## Results for crystals that contain selenium: density, formation energy and mean nearest-neighbour distance

For 7 crystals that contain selenium, the density, formation energy and mean nearest-neighbour distance were computed with VASP 6.6.1 using PBE. The values are collected in the table below. Strictly speaking, the mean atomic mass is not an outcome of the calculations but a consequence of the composition given by the formula.

\begin{tabular}{lrrrr}
\hline
crystal & density (g/cm³) & formation energy (eV/atom) & mean nearest-neighbour distance (Å) & mean atomic mass (u) \\
\hline
GeSn2Te2Se (P2\_1/m) & 6.05 & -0.25 & 2.93 & 107.4 \\
ZnCdSnPb2Se5 (Cm) & 6.79 & -0.47 & 2.76 & 110.6 \\
Sc2Sb2Te3Se3 (Pm) & 5.08 & -0.80 & 2.80 & 95.3 \\
Cd6Se5S (P3m1) & 5.22 & -0.62 & 2.65 & 91.8 \\
Hg4Te3Se (R-3m) & 9.42 & -0.02 & 3.01 & 158.0 \\
ZrHfSe4 (Cmmm) & 6.08 & -1.20 & 2.64 & 97.6 \\
MgZn4Cd3Se8 (P3m1) & 4.95 & -0.72 & 2.53 & 78.4 \\
\hline
\end{tabular}

The density ranges from 4.95 g/cm³ for MgZn4Cd3Se8 to 9.42 g/cm³ for Hg4Te3Se. The table shows a general tendency for the density to rise with the mean atomic mass, even if individual crystals depart from it. A comparison of GeSn2Te2Se with ZrHfSe4 runs the other way. With 107.4 u against 97.6 u, the mean atomic mass of GeSn2Te2Se is higher, while its density, 6.05 g/cm³ against 6.08 g/cm³, is lower. Mean atomic mass divided by volume per atom gives the density. In units of u and Å³ this ratio must be multiplied by 1.6605 to express it in g/cm³.

PBE usually gives volumes slightly larger than measured, and so densities slightly too low. Whether every crystal listed here can actually be made is not something such calculations reveal, and some are known only on paper.